## Crystals that contain oxygen: minimum direct gaps

For 11 crystals that contain oxygen, the minimum direct gaps were calculated with PBEsol, using FLEUR MaX-R8.1, and are listed in the table. Structural relaxation was done beforehand, with r2SCAN. The column for mean atomic mass needs no calculation, since the formula determines it.

```
crystal             mean atomic mass (u)  minimum direct gap (eV)
HfGeO4 (R-3m)                       52.5                    1.958
KLaTi2O6 (P4/mmm)                   37.0                    2.026
BaSrZr2O6 (Imm2)                    50.3                    3.523
ScGaO3 (R3m)                        32.5                    2.046
Sc4S3O3 (P2/m)                      32.4                    0.179
KSrZrNbO6 (F-43m)                   40.7                    2.321
CaGeO3 (R-3)                        32.1                    4.373
Ba2TiPbO6 (Fm-3m)                   62.6                    1.593
ZrGeO4 (I4_1/a)                     38.0                    4.051
NaLaZr2O6 (P4/mmm)                  44.0                    3.285
MgZn3O4 (Amm2)                      35.6                    1.252
```

In this table, the mean atomic mass and the minimum direct gap show no clear relation to each other. A similar mean atomic mass does not mean a similar minimum direct gap. For ScGaO3 and Sc4S3O3, the mean atomic mass is 32.5 u and 32.4 u, while the minimum direct gap is 2.046 eV and 0.179 eV. Of the crystals listed, 3 contain germanium. Their mean minimum direct gap is 3.461 eV, compared with 2.028 eV for the others. Some of these crystals exist only on paper, and calculations of this kind do not show which of them can be made.